For 11 crystals of space group Cm, the density, mean nearest-neighbour distance and formation energy were calculated with PBEsol using VASP, and the results are given below. Unlike the other columns, the mean atomic mass follows directly from each formula.

| crystal | density (g/cm³) | mean nearest-neighbour distance (Å) | formation energy (eV/atom) | mean atomic mass (u) |
|---|---|---|---|---|
| ZnBeHgTe3 | 6.6 | 2.5309 | −0.28 | 110 |
| MgHg7O8 | 10.0 | 2.0661 | −0.55 | 97 |
| Si4GeC3 | 3.7 | 1.9552 | 0.18 | 28 |
| Ta3Nb2VN3 | 11.9 | 2.0870 | −1.07 | 91 |
| LaTi2BiO6 | 7.4 | 2.0643 | −2.74 | 54 |
| W2MoC3 | 13.5 | 2.1857 | −0.23 | 83 |
| Si2Ge3Sn3 | 5.0 | 2.5231 | 0.08 | 79 |
| Zn3CdHg4Te8 | 6.9 | 2.7238 | −0.24 | 133 |
| Mg2GeSnO4 | 4.9 | 2.0462 | −1.79 | 38 |
| ZnCdHg4Te3Se3 | 7.3 | 2.6511 | −0.26 | 133 |
| Zr3NbW2N6 | 10.1 | 2.1949 | −1.12 | 68 |

Crystals with a higher mean atomic mass mostly have a larger mean nearest-neighbour distance as well. Compare MgHg7O8 and Si2Ge3Sn3: the mean atomic mass is 97 u for MgHg7O8 and 79 u for Si2Ge3Sn3, while the mean nearest-neighbour distance is 2.0661 Å and 2.5231 Å. So the crystal with the higher mean atomic mass here has the smaller mean nearest-neighbour distance. The largest mean nearest-neighbour distance in the table belongs to Zn3CdHg4Te8, at 2.7238 Å, and the smallest to Si4GeC3, at 1.9552 Å.